**Density of states near the Fermi level and work function of films that contain titanium**

I calculated the density of states near the Fermi level and work function of 12 films that contain titanium with LDA, using VASP, and collected the results in the table below. The geometries were relaxed with PBEsol in a separate step before I ran these calculations.

| crystal | crystal structure | film | DOS within 0.2 eV of the Fermi level (states/eV per atom) | work function (eV) |
|---|---|---|---|---|
| Ti2N(001) | rutile | 7.5 Å | 0.969 | 3.405 |
| TiNiSi2(100) | Pmmn | 3.8 Å | 0.761 | 4.883 |
| Ti2VSi3(010) | Amm2 | 7.5 Å | 0.746 | 4.640 |
| TiVN2(110) | P4/mmm | 10.3 Å | 0.684 | 3.804 |
| TiGe2(100) | Fddd | 8.7 Å | 0.666 | 4.249 |
| Ti3Fe2Ru(110) | – | 12 Å, Ru at the surface | 0.649 | 4.962 |
| TiVSi2Ge2(100) | C2 | 4.2 Å | 0.619 | 4.641 |
| Ti2SiGe(100) | C2/m | 4.3 Å | 0.580 | 3.941 |
| Hf2Ti2Si6GeSn(100) | – | 9 Å, Sn at the surface | 0.564 | 4.299 |
| Ti3Si2C(100) | – | 10 Å, C at the surface | 0.525 | 3.281 |
| Zr2Ti3Si10(001) | – | 11 Å, Zr at the surface | 0.475 | 3.564 |
| TiSi2(001) | Cmcm | 5.3 Å | 0.466 | 4.705 |

I could not find a clear link between the density of states near the Fermi level and the work function in these data. In this table Ti2N(001) reaches the highest density of states near the Fermi level, 0.969 states/eV per atom, while TiSi2(001) has the lowest density of states near the Fermi level, 0.466 states/eV per atom.